The table below lists the maximum gap near the Fermi level and change in volume per atom of 13 point defects in crystals that contain bismuth, as calculated with r2SCAN+rVV10 in VASP.

| crystal | crystal structure | defect | max. gap near the Fermi level (eV) | change in volume (%) |
|---|---|---|---|---|
| MgBi2O6 | P4_2/mnm | 25% As | 1.118 | -6.906 |
| BiI | C2/m | 25% Te | 0.385 | -4.256 |
| GeBiSbTe4 | R3m | P-doped, cell of 28 atoms | 0.558 | -2.991 |
| Bi2SeO5 | Aem2 | Hf-doped, cell of 32 atoms | 2.592 | -2.901 |
| Ge2Bi2Te5 | P-3m1 | P-doped, cell of 36 atoms | 0.772 | -2.310 |
| GeBi2Te4 | R-3m | 25% Hg | 0.470 | -2.060 |
| BiSb3Se6 | R3m | Cd-doped, cell of 30 atoms | 0.284 | -1.667 |
| GeBi4Se7 | P-3m1 | Pb-doped, cell of 36 atoms | 0.403 | -0.892 |
| GeBiSbSe4 | R3m | Pb-doped, cell of 28 atoms | 0.377 | -0.768 |
| GeBi4Te7 | P-3m1 | Pb-doped, cell of 36 atoms | 0.621 | -0.642 |
| GeBiSbS4 | R3m | Pb-doped, cell of 28 atoms | 0.507 | -0.029 |
| GeBi2Se4 | R3m | Sb-doped, cell of 28 atoms | 0.418 | 1.560 |
| ScGeBiTe4 | R3m | Sb-doped, cell of 28 atoms | 0.903 | 1.876 |

At 1.876 %, the change in volume per atom of Sb-doped ScGeBiTe4 is the largest in this set. That of MgBi2O6 with 25% As, at -6.906 %, is the smallest. The change in volume per atom and the maximum gap near the Fermi level of these crystals do not appear to be related in any clear way. For the 9 crystals in the table that contain germanium, the mean change in volume per atom amounts to -0.695 %. The remaining crystals average -3.933 %.